Calculated maximum zone-centre phonon frequency without LO shift, minimum optical phonon frequency and elastic constant C11 for crystals that contain strontium

Calculations with SevenNet-0 in SevenNet gave the maximum zone-centre phonon frequency without LO shift, minimum optical phonon frequency and elastic constant C11 listed here. The table holds 10 crystals that contain strontium.

```
crystal	max. phonon at Γ, no LO shift (cm⁻¹)	min. optical phonon at Γ (cm⁻¹)	C11 (GPa)
SrCaGe2O6 (P4/mmm)	694.78	55	286.66
SrZrRu2O6 (Fm-3m)	710.38	-361	269.65
SrHfRu2O6 (Fm-3m)	707.12	-379	259.13
KSrTiBiO6 (F-43m)	710.38	-110	248.68
Sr3Ru2SnO9 (P4/mmm)	720.80	49	229.37
Sr3LaSi8 (R32)	342.91	25	73.24
Sr2ZrVS6 (P-3m1)	369.94	-90	62.87
SrCaCr2Bi4 (P4mm)	138.90	27	53.38
Sr2Mn2ZnSn3 (I4mm)	201.92	33	50.08
SrCaBi (I4/mmm)	149.09	35	33.23
```

There is a tendency here. A higher maximum zone-centre phonon frequency without LO shift mostly means a higher elastic constant C11. Compare Sr3Ru2SnO9 with SrCaGe2O6. Sr3Ru2SnO9 has the higher maximum zone-centre phonon frequency without LO shift: 720.80 cm⁻¹ against 694.78 cm⁻¹. Its elastic constant C11 is lower, though: 229.37 GPa against 286.66 GPa. The highest elastic constant C11 in the table belongs to SrCaGe2O6. The lowest belongs to SrCaBi. In this table, imaginary phonon frequencies are written as negative numbers. If any are present, the structure is not stable in this form.